Listed below are 10 crystals that contain sulfur together with their minimum direct gap and effective electron mass, as calculated with PBEsol in GPAW. Before these calculations, all structures were relaxed with PBE+D3(BJ). The mean atomic mass is included for reference. It comes from the formula, not from the calculations.

```
crystal,minimum direct gap (eV),electron mass (mₑ),mean atomic mass (u)
Sn3SeS5 (P3m1),1.1,0.35,66.2
AlGaSeS (P3m1),1.6,0.52,51.9
Ga3InSe3S (P3m1),0.6,0.11,74.1
ZrPtS4 (P2/m),0.7,0.40,69.1
Bi2Te2S (R3m),0.5,0.13,141.0
PtSnS4 (P2/m),1.0,0.47,73.7
WMo3SeS7 (P3m1),1.2,0.66,64.6
HfPtS4 (P2/m),0.8,0.43,83.6
MoS2 (P6_3/mmc),1.7,0.57,53.4
HfPtSe2S2 (Pm),0.7,0.49,99.3
```

Of the crystals in the table, WMo3SeS7 has the largest effective electron mass, at 0.66 mₑ, and Ga3InSe3S the smallest, at 0.11 mₑ. There is a general tendency for the effective electron mass to be larger where the minimum direct gap is larger. The tendency breaks down for Sn3SeS5 and HfPtSe2S2: Sn3SeS5 has the larger minimum direct gap of the two (1.1 eV against 0.7 eV), yet its effective electron mass (0.35 mₑ) is smaller than that of HfPtSe2S2 (0.49 mₑ).